Here are the Fermi velocity and density of states near the Fermi level I calculated for 6 crystals of two elements, using RPBE+D3 as implemented in GPAW. The crystal structures themselves had been relaxed beforehand with PBE.

| crystal | structure | mean Fermi velocity (×10⁵ m/s) | DOS within 0.2 eV of the Fermi level (states/eV per atom) |
|---|---|---|---|
| AgSn2 | P6/mmm | 9.1 | 0.42 |
| AlCu | P4/mmm | 9.2 | 0.35 |
| AlCu | R-3m | 9.3 | 0.33 |
| InHg | R-3m | 11.9 | 0.44 |
| GaSb | I-4m2 | 12.0 | 0.40 |
| Al3Ag | Cu3Au type | 13.0 | 0.35 |

I looked for a link between the density of states near the Fermi level and the Fermi velocity, but within this table there is none that stands out. Among the crystals that contain aluminium, of which there are 3, the mean density of states near the Fermi level comes to 0.34 states/eV per atom. The other crystals have a mean of 0.42 states/eV per atom. No crystal in the table has a density of states near the Fermi level above that of InHg, which is 0.44 states/eV per atom, or below that of AlCu (R-3m), which is 0.33 states/eV per atom.